**Crystals of space group P-62m: lattice parameter a, basal-plane product of resistivity and mean free path and electron–phonon coupling constant**

For 8 crystals of space group P-62m I computed the lattice parameter a, basal-plane product of resistivity and mean free path and electron–phonon coupling constant using r2SCAN as implemented in the unnamed plane-wave code. The values are collected below.

\begin{tabular}{lrrr}
\hline
crystal & a (Å) & basal-plane product of resistivity and mean free path (×10⁻¹⁶ Ω m²) & electron–phonon coupling λ \\
\hline
PtRu2 & 4.73 & 7.1 & 0.746 \\
NiRu2 & 4.58 & 8.1 & 0.545 \\
Pt5Mo & 4.81 & 8.5 & 0.654 \\
Rh5Mo & 4.72 & 10.2 & 0.393 \\
CoRu2 & 4.56 & 10.6 & 0.531 \\
AlAg5 & 4.98 & 12.1 & 0.231 \\
Pd5Mo & 4.80 & 14.3 & 0.390 \\
ScTi5 & 5.20 & 15.5 & 0.452 \\
\hline
\end{tabular}

Where the basal-plane product of resistivity and mean free path is larger, the electron–phonon coupling constant tends to be smaller, with some exceptions. ScTi5 does not fit this: its basal-plane product of resistivity and mean free path is larger than that of AlAg5 (15.5 ×10⁻¹⁶ Ω m² against 12.1 ×10⁻¹⁶ Ω m²), yet its electron–phonon coupling constant is larger (0.452 against 0.231). In this set the basal-plane product of resistivity and mean free path is smallest for PtRu2 (7.1 ×10⁻¹⁶ Ω m²) and largest for ScTi5 (15.5 ×10⁻¹⁶ Ω m²).